**The formation energy, Drude plasma energy and electron–phonon coupling constant of crystals of the CsCl type**

What follows is a table of 8 crystals of the CsCl type. The formation energy, Drude plasma energy and electron–phonon coupling constant given for each were calculated in the unnamed code with r2SCAN.

| crystal | formation energy (eV/atom) | Drude plasma energy (eV) | electron–phonon coupling λ |
|---|---|---|---|
| LiAg | -0.159 | 7.73 | 0.4 |
| MgRh | -0.465 | 7.20 | 0.2 |
| BeNi | -0.463 | 6.53 | 0.3 |
| CuPd | -0.128 | 5.98 | 0.1 |
| RuSi | -0.649 | 5.81 | 0.2 |
| AlRh | -1.169 | 4.98 | 0.1 |
| TiOs | -0.813 | 4.20 | 0.1 |
| HfRu | -0.867 | 4.17 | 0.1 |

Of all the crystals in the table, CuPd has the highest formation energy, -0.128 eV/atom, and AlRh the lowest, -1.169 eV/atom. A higher Drude plasma energy mostly goes together with a higher formation energy in this table, although some crystals depart from this. MgRh is an exception: its Drude plasma energy is higher than that of CuPd (7.20 eV against 5.98 eV), yet its formation energy is lower, -0.465 eV/atom against -0.128 eV/atom.